Results for sheets that contain zinc: ionisation energy, electron affinity, in-plane Young's modulus and band gap

Using GPAW at the PBE level, we calculated the ionisation energy, electron affinity, in-plane Young's modulus and band gap of 9 sheets that contain zinc. The results are tabulated below.

| crystal | ionisation energy (eV) | electron affinity (eV) | in-plane Young's modulus (N/m) | band gap (eV) |
|---|---|---|---|---|
| ZnSe | 4.98 | 4.81 | 55.47 | 0.175 |
| ZnGa2Se4 | 4.85 | 4.51 | 92.42 | 0.343 |
| ZnO | 4.29 | 3.60 | 54.97 | 0.691 |
| ZnGa2S4 | 5.32 | 4.30 | 110.43 | 1.019 |
| ZnCdI4 | 6.27 | 4.04 | 20.32 | 2.232 |
| ZnH2O2 | 3.99 | 1.64 | 47.46 | 2.350 |
| ZnS | 6.06 | 3.52 | 44.41 | 2.540 |
| ZnCdBr4 | 7.15 | 3.86 | 24.47 | 3.288 |
| ZnCdF4 | 8.81 | 4.87 | 40.92 | 3.936 |

- In terms of band gap, the extremes are ZnCdF4 (3.936 eV) and ZnSe (0.175 eV).
- On the whole, the band gap tends to fall as the in-plane Young's modulus rises.
- Compare ZnGa2S4 with ZnSe: the former has the higher in-plane Young's modulus, at 110.43 N/m against 55.47 N/m, but its band gap of 1.019 eV is larger than the 0.175 eV of ZnSe.
- The 3 crystals that contain cadmium have a mean band gap of 3.152 eV, compared with 1.186 eV for the rest.